### Computed volume per atom and bulk modulus, crystals that contain nitrogen

For 16 crystals that contain nitrogen I calculated the volume per atom and bulk modulus with PET-OMAD-S, using UPET. The results are in the table.

| crystal | volume per atom (Å³) | bulk modulus (GPa) |
|---|---|---|
| Hf6CN5 (C2/m) | 11.51 | 261.73 |
| Sc3AlBN5 (Cm) | 10.31 | 180.66 |
| ZrHfTiN3 (I4mm) | 10.93 | 249.38 |
| Ta3WN4 (P-3m1) | 10.47 | 332.51 |
| ZrMoCN (P4/mmm) | 11.02 | 254.04 |
| TiTaCN (P3m1) | 10.54 | 274.95 |
| NbN (rock salt) | 10.50 | 350.35 |
| Hf2TiN3 (P-3m1) | 10.71 | 246.85 |
| AlGa2InAs2N2 (Cm) | 17.43 | 97.21 |
| AlGa3P2N2 (P3m1) | 15.47 | 109.23 |
| TaN (NiAs type) | 10.64 | 319.66 |
| NaTaN2 (R-3m) | 11.85 | 135.89 |
| TaNbN (P4/nmm) | 12.95 | 233.06 |
| YScAlN3 (P2/m) | 11.33 | 189.67 |
| NbW2CN2 (C2) | 10.34 | 352.12 |
| Sc3GaN4 (P-43m) | 13.47 | 148.58 |

As a rule in this table, a higher bulk modulus goes together with a smaller volume per atom. One pair that does not fit is Hf6CN5 (bulk modulus 261.73 GPa, volume per atom 11.51 Å³) and Sc3AlBN5 (bulk modulus 180.66 GPa, volume per atom 10.31 Å³). The bulk modulus of Hf6CN5 is higher, and still its volume per atom is larger. Taking only the 3 crystals that contain gallium, I get a mean bulk modulus of 118.34 GPa, against 260.07 GPa for all other entries. The bulk modulus ranges from 97.21 GPa for AlGa2InAs2N2 to 352.12 GPa for NbW2CN2.